**Change in volume per atom, distance to the site's neighbours and substitution energy, computed for germanium-doped crystals that contain nitrogen**

This table lists change in volume per atom, distance to the site's neighbours and substitution energy for 12 germanium-doped crystals that contain nitrogen, all calculated with PBEsol in the unnamed code.

<table>
<tr><th>crystal</th><th>crystal structure</th><th>defect</th><th>change in volume (%)</th><th>mean distance to neighbours (Å)</th><th>substitution energy (eV)</th></tr>
<tr><td>InB2N3</td><td>P3m1</td><td>Ge-doped, cell of 48 atoms</td><td>-1.39</td><td>1.989</td><td>-2.0</td></tr>
<tr><td>Sn3N4</td><td>P31c</td><td>Ge-doped, cell of 28 atoms</td><td>-2.47</td><td>1.871</td><td>-0.6</td></tr>
<tr><td>Sc3InN</td><td>Pm-3m</td><td>Ge-doped, cell of 35 atoms</td><td>-1.04</td><td>3.079</td><td>-0.3</td></tr>
<tr><td>Sc2Al2InN5</td><td>R3m</td><td>Ge-doped, cell of 40 atoms</td><td>-1.30</td><td>2.124</td><td>0.2</td></tr>
<tr><td>NaNO3</td><td>R-3c</td><td>Ge-doped, cell of 30 atoms</td><td>4.53</td><td>1.698</td><td>0.2</td></tr>
<tr><td>Al2Ga4As5N</td><td>Pm</td><td>Ge-doped, cell of 24 atoms</td><td>0.39</td><td>2.428</td><td>0.8</td></tr>
<tr><td>AlIn3N4</td><td>Pm</td><td>Ge-doped, cell of 32 atoms</td><td>0.99</td><td>1.926</td><td>2.5</td></tr>
<tr><td>CdCN2</td><td>R-3m</td><td>Ge-doped, cell of 64 atoms</td><td>1.53</td><td>1.684</td><td>2.9</td></tr>
<tr><td>Ca2NCl</td><td>R-3m</td><td>Ge-doped, cell of 28 atoms</td><td>5.85</td><td>2.741</td><td>3.7</td></tr>
<tr><td>CuPN2</td><td>I-42d</td><td>Ge-doped, cell of 32 atoms</td><td>5.72</td><td>2.169</td><td>4.3</td></tr>
<tr><td>AlN</td><td>wurtzite</td><td>Ge-doped, +2.4% biaxial strain in the (0001) plane, cell of 72 atoms</td><td>0.44</td><td>2.025</td><td>4.5</td></tr>
<tr><td>Y3AlN4</td><td>R-3m</td><td>Ge-doped, cell of 32 atoms</td><td>4.46</td><td>2.605</td><td>6.2</td></tr>
</table>

In most cases, a crystal with a larger change in volume per atom also has a higher substitution energy. It doesn't hold for Ge-doped NaNO3 compared with Ge-doped AlN. Its change in volume per atom is larger (4.53 % against 0.44 %), yet its substitution energy, at 0.2 eV, is lower than that of Ge-doped AlN, at 4.5 eV. The change in volume per atom of Ge-doped NaNO3 is 4.53 %, that of Ge-doped Y3AlN4 is 4.46 %, so hardly any difference. Their substitution energy, though, is 0.2 eV versus 6.2 eV. The defects here are neutral, and their energies are for atoms exchanged with the pure elements.